### Calculated density and mean nearest-neighbour distance of crystals of space group P-3m1

The density and mean nearest-neighbour distance of 10 crystals of space group P-3m1 were obtained from PBEsol calculations run in Quantum ESPRESSO, and the results are tabulated here.

| crystal | density (g/cm³) | mean nearest-neighbour distance (Å) |
|---|---|---|
| Zr2NbO6 | 6.5 | 2.160 |
| Hf2Ti2AlN3 | 8.8 | 2.238 |
| Al3Pt2 | 9.9 | 2.512 |
| YAl2N3 | 5.0 | 2.139 |
| Mg3SO2 | 3.2 | 2.245 |
| In3Pt2 | 12.3 | 2.727 |
| NaLi2F3 | 2.7 | 2.090 |
| Ga3Pt2 | 12.2 | 2.524 |
| ReW2O9 | 7.2 | 1.874 |
| TaNbN2 | 12.0 | 2.189 |

Of the crystals in the table, In3Pt2 had the largest mean nearest-neighbour distance, at 2.727 Å, and ReW2O9 the smallest, at 1.874 Å. In most cases, a higher density went with a larger mean nearest-neighbour distance. The tendency did not hold for ReW2O9 and Mg3SO2. ReW2O9 had a density of 7.2 g/cm³ and a mean nearest-neighbour distance of 1.874 Å, while Mg3SO2 had 3.2 g/cm³ and 2.245 Å, so the higher density came with the smaller mean nearest-neighbour distance.